Below, the lattice parameter a and c-axis thermal expansion coefficient at 300 K are listed for 13 crystals of space group P-3m1 that contain sulfur. These values were obtained from calculations with PBEsol in VASP.

| crystal | a (Å) | c-axis thermal expansion coefficient at 300 K (×10⁻⁶/K) |
|---|---|---|
| Y2SO2 | 3.7613 | 9.6 |
| Mg2SnS3 | 3.7853 | 24.6 |
| Cd2SnS3 | 3.9138 | 27.0 |
| Bi2SO2 | 3.9416 | 15.6 |
| MgPb2S3 | 3.9906 | 22.5 |
| La2SO2 | 4.0156 | 10.0 |
| MgPb2SeS2 | 4.0364 | 23.3 |
| CdPb2S3 | 4.0595 | 24.4 |
| CdPb2SeS2 | 4.1045 | 24.7 |
| SnPb2S3 | 4.1359 | 18.5 |
| SnPb2SeS2 | 4.1824 | 16.6 |
| Sn3Te2S | 4.3285 | 17.9 |
| Pb3Te2S | 4.4266 | 18.3 |

Of all crystals listed, Cd2SnS3 has the largest c-axis thermal expansion coefficient at 300 K, at 27.0 ×10⁻⁶/K, and Y2SO2 the smallest, at 9.6 ×10⁻⁶/K. When the crystals are compared by lattice parameter a and by c-axis thermal expansion coefficient at 300 K, no clear connection between the two is found. The mean c-axis thermal expansion coefficient at 300 K is 11.7 ×10⁻⁶/K among the 3 crystals that contain oxygen and 21.8 ×10⁻⁶/K among the others.